Here we collect calculated values of the outward shift of the neighbours and defect formation energy for 11 point defects in crystals that contain silicon. Every value comes from PBEsol calculations run in GPAW.

| crystal | crystal structure | defect | mean outward shift of neighbours (Å) | defect formation energy (eV) |
|---|---|---|---|---|
| Si2GeO6 | C2 | Ge vacancy, cell of 35 atoms | -0.168 | 12.8 |
| Si5SnC6 | Cm | Si vacancy (site 1 of 5), cell of 23 atoms | 0.426 | 6.8 |
| SiGe3C4 | Cm | Ge-on-C antisite (site 2 of 4), cell of 32 atoms | 0.219 | 3.7 |
| Si3Ge | P-4m2 | Ge vacancy, cell of 63 atoms | -0.385 | 3.5 |
| Si7Ge | Pm | Si vacancy (site 5 of 7), cell of 31 atoms | -0.385 | 3.4 |
| Si5Ge | I-4m2 | Ge vacancy, cell of 29 atoms | -0.427 | 3.3 |
| SiGeO4 | P2_1 | O vacancy (site 2 of 4), cell of 23 atoms | -0.278 | 3.0 |
| Si7Ge3Sn2 | P3m1 | Ge vacancy (site 1 of 3), cell of 35 atoms | -0.367 | 2.8 |
| Si3Ge5 | P3m1 | Ge vacancy (site 3 of 5), cell of 31 atoms | -0.303 | 2.2 |
| Ta2Si | I4/mcm | Si vacancy, cell of 23 atoms | -0.065 | 1.8 |
| SiGe4Sn | P3m1 | Ge-on-Si antisite, cell of 24 atoms | 0.036 | -0.1 |

We find no clear pattern linking the outward shift of the neighbours to the defect formation energy in this set. Of the crystals in the table, 3 contain tin. Their outward shift of the neighbours averages 0.032 Å, against -0.224 Å for the others. For the defects, which are neutral, the energies are quoted relative to exchanging atoms with the pure elements.